## Sheets that contain sulfur: calculated band gap and electron affinity

Calculated values of the band gap and electron affinity are reported here for 12 sheets that contain sulfur. All calculations were carried out in VASP 6.6.1 at the HSE03 level. The crystal structures had been relaxed with PBE+D3(BJ) before these calculations were made.

```
crystal                            form  band gap (eV)  electron affinity (eV)
Al2SeS                     single layer          2.664                   3.819
PtS2                           4 layers          0.757                   4.912
Hf2TiS6                        2 layers          1.111                   5.420
Bi2S3                          2 layers          1.146                   5.237
HfSeS                          4 layers          1.113                   5.002
MoS2                 parallel, S over S          1.996                   4.030
TiS2                       single layer          0.414                   5.551
SnS2                           4 layers          2.047                   5.051
InS        turned 180°, S over a hollow          2.034                   4.405
WS2                        single layer          2.259                   3.706
GeSnSe2S2                      2 layers          0.728                   5.423
GaS                        single layer          3.149                   3.590
```

For GaS a band gap of 3.149 eV was obtained, the largest in the set, and for TiS2 one of 0.414 eV, the smallest. A tendency is seen for the band gap to fall as the electron affinity rises: a larger electron affinity mostly goes with a smaller band gap. One exception is given by Bi2S3, whose electron affinity (5.237 eV) is larger than that of PtS2 (4.912 eV) while its band gap (1.146 eV) is larger than that of PtS2 (0.757 eV).